Quantum ESPRESSO calculations at the LDA level gave the band gaps of 10 crystals that contain lead shown in the table. All structures used here had previously been relaxed with r2SCAN. The mean atomic mass is not a result of the calculations. It follows directly from the chemical formula.

| crystal | structure | band gap (eV) | mean atomic mass (u) |
|---|---|---|---|
| SrTiPb2O6 | P4mm | 0.589 | 64.59 |
| ZnCd3Pb2Se6 | P4/mmm | 0.000 | 107.57 |
| HfPbO3 | Amm2 | 2.588 | 86.74 |
| Si2PbC3 | P6_3mc | 0.498 | 49.90 |
| Cs2SnPbBr6 | Fm-3m | 0.941 | 107.12 |
| SiGe2Pb | P-4m2 | 0.000 | 95.14 |
| PbO2 | Pbcn | 0.000 | 79.73 |
| MgPb2SeS2 | I4/mmm | 0.836 | 96.97 |
| Si3Pb | P-4m2 | 0.000 | 72.86 |
| Ge3SnPb3C | Cm | 0.000 | 121.28 |

Separating the 3 crystals that contain oxygen from the others gives mean band gaps of 1.059 eV and 0.325 eV, respectively. Comparing the mean atomic mass with the band gap for these crystals gives no clear relation.

The band gaps obtained with LDA are generally smaller than those from measurements.